### Worked example: lattice parameter c, mean nearest-neighbour distance and formation energy of crystals of the NiAs type that contain bismuth

The table holds calculated lattice parameter c, mean nearest-neighbour distance and formation energy for 6 crystals of the NiAs type that contain bismuth. The method was SevenNet-l3i5, and the program was SevenNet.

| crystal | c (Å) | mean nearest-neighbour distance (Å) | formation energy (eV/atom) |
|---|---|---|---|
| PdBi | 5.7398 | 2.875 | -0.310 |
| PtBi | 5.6018 | 2.855 | -0.293 |
| RhBi | 5.7519 | 2.806 | -0.196 |
| LiBi | 5.2132 | 2.748 | -0.180 |
| CuBi | 5.1147 | 2.711 | 0.107 |
| NiBi | 5.2650 | 2.687 | -0.034 |

PdBi has the largest mean nearest-neighbour distance in the table, 2.875 Å. The smallest mean nearest-neighbour distance belongs to NiBi, with 2.687 Å. Sort the crystals by mean nearest-neighbour distance. The formation energy then mostly falls. So a larger mean nearest-neighbour distance tends to mean a lower formation energy.

The trend fails for CuBi and NiBi. Their mean nearest-neighbour distance values are 2.711 Å and 2.687 Å. Their formation energy values are 0.107 eV/atom and -0.034 eV/atom. The formation energy of CuBi is higher, although its mean nearest-neighbour distance is larger. The series NiBi 2.687 Å, PdBi 2.875 Å, PtBi 2.855 Å changes one element down a group. The mean nearest-neighbour distance changes direction along the way.